Lattice parameter b and volume per atom of crystals of space group Pbcm that contain silicon

Table 1 gives calculated values of lattice parameter b and volume per atom for 12 crystals of space group Pbcm that contain silicon. The calculations used PBE and were run in VASP. The column of mean atomic masses is derived from the formulas, not from the calculations.

```
crystal    b (Å)  volume per atom (Å³)  mean atomic mass (u)
VFeCoSi2   6.908                 11.83                 44.38
HfFeCoSi2  6.964                 13.03                 69.89
HfCo2SiGe  6.987                 13.56                 79.41
VFe2Si2    7.011                 11.92                 43.76
HfFe2Si2   7.019                 13.12                 69.27
HfMn2Si2   7.134                 13.55                 68.91
ScMn2Si2   7.213                 13.77                 42.20
HfCr2Si2   7.337                 13.95                 67.73
Er3Co2Si2  7.544                 18.43                 96.55
Dy3Co2Si2  7.604                 18.81                 94.51
Y3Co2Si2   7.605                 18.93                 62.96
HfV2Si2    7.666                 14.97                 67.31
```

Crystals with a larger volume per atom tend to have a larger lattice parameter b. HfCo2SiGe runs against this tendency when compared with HfFe2Si2. Its volume per atom is larger, with 13.56 Å³ as opposed to 13.12 Å³. Its lattice parameter b, however, is smaller, with 6.987 Å as opposed to 7.019 Å. HfV2Si2 shows the largest lattice parameter b in the table, with 7.666 Å. VFeCoSi2 lies at the other end, with 6.908 Å. Averaged over the 4 crystals that contain iron, the lattice parameter b is 6.976 Å. For the rest of the table the mean is 7.386 Å. Compared with measurement, PBE usually yields slightly larger volumes. This makes the densities slightly too low.